Listed below are band gap, mean nearest-neighbour distance and elastic constant C33 of 7 crystals that contain lead. Every value was calculated with RPBE using SIESTA 5.4.2.

| crystal | band gap (eV) | mean nearest-neighbour distance (Å) | C33 (GPa) |
|---|---|---|---|
| CdPb2S3 (P-3m1) | 1.01 | 2.93 | 84.3 |
| CdPb2Se3 (P-3m1) | 0.75 | 3.05 | 67.2 |
| RbPb2PBr2 (P-6m2) | 0.39 | 3.25 | 54.0 |
| CdPb2Te3 (P-3m1) | 0.33 | 3.23 | 54.7 |
| Ge2SnPb (P-4m2) | 0.00 | 2.78 | 56.6 |
| YPbPS (P4/mmm) | 0.00 | 2.94 | 140.0 |
| MgPb3 (P-6m2) | 0.00 | 3.38 | 45.6 |

In most cases, the elastic constant C33 is lower where the mean nearest-neighbour distance is larger. Compare YPbPS with Ge2SnPb: YPbPS has the larger mean nearest-neighbour distance, 2.94 Å against 2.78 Å, and still its elastic constant C33 (140.0 GPa) is higher than that of Ge2SnPb (56.6 GPa). A clear contrast appears between CdPb2S3 and YPbPS: nearly equal in mean nearest-neighbour distance (2.93 Å, 2.94 Å), they differ in elastic constant C33 (84.3 GPa, 140.0 GPa).